### Computed volume per atom and formation energy for a set of crystals that contain nickel

For 17 crystals that contain nickel, the volume per atom and formation energy were calculated with SevenNet-l3i5 in SevenNet and are given in the table.

| crystal | structure | volume per atom (Å³) | formation energy (eV/atom) |
|---|---|---|---|
| SrNi2As2 | I4/mmm | 18.0 | -0.68 |
| KNi2Se2 | I4/mmm | 20.4 | -0.54 |
| Zr6Ga2Ni | P-62m | 20.2 | -0.42 |
| Ni7PdSiGe7 | Pm | 13.8 | -0.35 |
| V2CoNiSiGe | I2_12_12_1 | 13.9 | -0.35 |
| Cd4Ni2Te3Se3 | Pm | 28.0 | -0.33 |
| Ti2Al8NiCu | P4/mmm | 17.8 | -0.23 |
| Fe6Co2NiPt3 | Amm2 | 12.7 | -0.19 |
| CoNiPtW | Pmmm | 13.2 | -0.16 |
| Zn2Ni2SbAs | P4mm | 15.4 | -0.15 |
| Fe3CoNiPd | Cm | 12.3 | -0.07 |
| FeCo2Ni | I4/mmm | 10.6 | -0.06 |
| CoNi3 | I4/mmm | 10.8 | 0.00 |
| FeCoNiPd | Pmmm | 12.3 | 0.00 |
| CoNi2Ru | Cc | 11.5 | 0.09 |
| Ni2NCl | P4_2 | 14.1 | 0.15 |
| Co2NiAg | I4/mmm | 12.7 | 0.31 |

Formation energy ranges from -0.68 eV/atom for SrNi2As2 to 0.31 eV/atom for Co2NiAg. Crystals with a higher formation energy mostly have a smaller volume per atom.

Compare Ni2NCl with Fe3CoNiPd: formation energy 0.15 eV/atom against -0.07 eV/atom, volume per atom 14.1 Å³ against 12.3 Å³. The formation energy of Ni2NCl is higher, yet its volume per atom is larger. Averaged over the 9 crystals that contain cobalt, the formation energy is -0.05 eV/atom. For the remaining crystals it is -0.32 eV/atom.